### Summary of volume per atom and density across crystals that contain silicon

Entries: 7 crystals that contain silicon. Columns: volume per atom and density, as calculated with revTPSS in VASP 6.6.1. Unlike the other columns, the mean atomic mass needs no calculation: the formula fixes it.

```
crystal               volume per atom (Å³)  mean atomic mass (u)  density (g/cm³)
AlGaNi12Si2 (I4/mmm)                  10.6                  53.6            8.399
ZrTaSiC (R3m)                         14.8                  78.1            8.746
BaPtSi3 (I4mm)                        19.2                  83.3            7.203
SiGe (R-3m)                           21.5                  50.4            3.883
HfWSi (Ima2)                          16.0                 130.1           13.496
HfMoSiC (R3m)                         14.0                  78.6            9.300
YNi2Si2 (I4/mmm)                      14.6                  52.5            5.986
```

The density is highest for HfWSi and lowest for SiGe, at 13.496 g/cm³ and 3.883 g/cm³. As a rule, though not without exceptions, a crystal with a higher mean atomic mass also has a higher density. Not every pair follows this. For BaPtSi3 the mean atomic mass is 83.3 u, for ZrTaSiC it is 78.1 u, yet the density of BaPtSi3, at 7.203 g/cm³, is lower than the 8.746 g/cm³ of ZrTaSiC. Density equals mean atomic mass over volume per atom. BaPtSi3 has heavier atoms than ZrTaSiC, but they take up 19.2 Å³ against 14.8 Å³, and that is why BaPtSi3 ends up less dense.